VASP 6.6.1 calculations with PBEsol supplied the effective hole mass, formation energy and effective electron mass of the 11 crystals of four elements tabulated below.

| crystal | hole mass (mₑ) | formation energy (eV/atom) | electron mass (mₑ) |
|---|---|---|---|
| Ba2GeSnF12 (C2/m) | 3.2 | -3.101 | 0.677 |
| Zn3In2GeO8 (Cm) | 3.1 | -1.610 | 0.185 |
| Ba2LiScO4 (P4/mmm) | 0.9 | -2.749 | 0.506 |
| Al2In2Se3S3 (C2) | 0.6 | -0.710 | 0.088 |
| Mg6AsP2Br3 (R32) | 0.5 | -0.771 | 0.216 |
| Mg2CdSnO4 (Imm2) | 0.4 | -1.686 | 0.769 |
| ZnCd2Sn3O6 (Cm) | 0.3 | -1.280 | 0.186 |
| Ga2Cu2SeS3 (Pc) | 0.3 | -0.572 | 0.107 |
| Mg3Zn5Cd2Te10 (Pm) | 0.3 | -0.503 | 0.102 |
| ZnCd3Te3S (R3m) | 0.2 | -0.419 | 0.066 |
| Ga4InAs3P2 (R3m) | 0.1 | -0.300 | 0.043 |

- The formation energy ranges from -3.101 eV/atom for Ba2GeSnF12 to -0.300 eV/atom for Ga4InAs3P2.
- In most cases, a crystal whose effective electron mass is larger has a lower formation energy.
- Mg6AsP2Br3 runs against this tendency: its effective electron mass of 0.216 mₑ is larger than that of Zn3In2GeO8 (0.185 mₑ), yet its formation energy, -0.771 eV/atom, is higher than the -1.610 eV/atom of Zn3In2GeO8.
- Split by whether they contain tin, the crystals give mean formation energies of -2.022 eV/atom for the 3 that do and -0.954 eV/atom for the others.